Calculated change in volume per atom and distance to the site's neighbours for point defects in crystals that contain phosphorus

The table below lists change in volume per atom and distance to the site's neighbours for 9 point defects in crystals that contain phosphorus, calculated with PBEsol in Quantum ESPRESSO.

| crystal | crystal structure | defect | change in volume (%) | mean distance to neighbours (Å) |
|---|---|---|---|---|
| GaTlAsP | R3m | 25% Pb | 5.820 | 2.70 |
| Al2GaInP4 | P3m1 | 25% Si | 2.731 | 2.50 |
| Ga4Sb3P | P-43m | 16.7% Te | 1.950 | 2.73 |
| CaCuP | P6_3/mmc | 12.5% Ge | 1.637 | 2.36 |
| AlP | zinc blende | 3.7% Te | 1.242 | 2.66 |
| Nb2AsP | Cm | 5.56% Hf | 0.652 | 2.61 |
| AlGa5As4P2 | Pm | 25% Ge | 0.105 | 2.44 |
| AlBP2 | P-4m2 | Zn-doped, cell of 32 atoms | -0.884 | 2.29 |
| Ti6P5C | P2/m | 10% O | -3.359 | 2.27 |

The table shows a tendency for distance to the site's neighbours to be larger where change in volume per atom is larger. The tendency does not hold for Al2GaInP4 with 25% Si and AlP with 3.7% Te. With change in volume per atom values of 2.731 % and 1.242 %, the distance to the site's neighbours of Al2GaInP4 with 25% Si is smaller: 2.50 Å against 2.66 Å. The largest distance to the site's neighbours in the table belongs to Ga4Sb3P with 16.7% Te at 2.73 Å, the smallest to Ti6P5C with 10% O at 2.27 Å.